## Computed minimum direct gaps of crystals with the cubic perovskite structure

We calculated the minimum direct gaps of 7 crystals with the cubic perovskite structure with HSE06 in Quantum ESPRESSO. The table gives the values. Structural relaxation had been carried out earlier with PBEsol, and the relaxed structures were used as given. The column for mean atomic mass was filled in from the formulas, not from the calculations.

```
crystal  minimum direct gap (eV)  mean atomic mass (u)
CsCdF3                     6.518                    60
KTaO3                      3.654                    54
BaTiO3                     3.288                    47
CsCaF3                     9.224                    46
CsMgF3                     9.000                    43
SrTiO3                     3.742                    37
CaTiO3                     3.940                    27
```

CsCaF3 gave the largest minimum direct gap of all the crystals listed (9.224 eV), and BaTiO3 gave the smallest minimum direct gap (3.288 eV). Within this set, knowing the minimum direct gap of a crystal said little about its mean atomic mass. Along the series CaTiO3 3.940 eV, SrTiO3 3.742 eV, BaTiO3 3.288 eV, in which one element moved down its group while the rest stayed the same, every step lowered the minimum direct gap.